What follows is a table of minimum direct gap and surface energy for 13 films that contain sodium, computed with the unnamed code at the PBEsol level.

| crystal | crystal structure | film | minimum direct gap (eV) | surface energy (J/m²) |
|---|---|---|---|---|
| NaAlO2(11-20) | R-3m | 8.6 Å | 3.1 | 1.517 |
| NaMgF3(001) | Pnma | 8.0 Å | 5.8 | 0.668 |
| NaLi2Sc3N3Cl3(010) | Cm | 10.0 Å | 2.5 | 1.151 |
| KNa2AsO4(100) | I-42m | 8.6 Å | 3.2 | 0.548 |
| Na3VO4(100) | I-42m | 7.5 Å | 2.2 | 0.822 |
| Na3SbSe4(001) | I-43m | 7.4 Å | 1.6 | 0.235 |
| Na2Ag3Cl5(010) | C2/m | 5.9 Å | 2.0 | 0.340 |
| ThNa2F6(10-10) | P-62m | 5.2 Å | 6.5 | 0.301 |
| NaBiS2(11-20) | R-3m | 4.0 Å | 2.5 | 0.326 |
| Na2Be2O3(001) | P2_1/c | 12.3 Å | 3.1 | 0.846 |
| NaAuSe(11-20) | P6_3/mmc | 4.4 Å | 0.5 | 0.331 |
| NaLiCl2(11-20) | R-3m | 11.3 Å | 4.8 | 0.317 |
| Na3LiAgBr2Cl3(100) | Imm2 | 7.9 Å | 2.6 | 0.302 |

There is no evident connection between the minimum direct gap and the surface energy of the crystals listed here.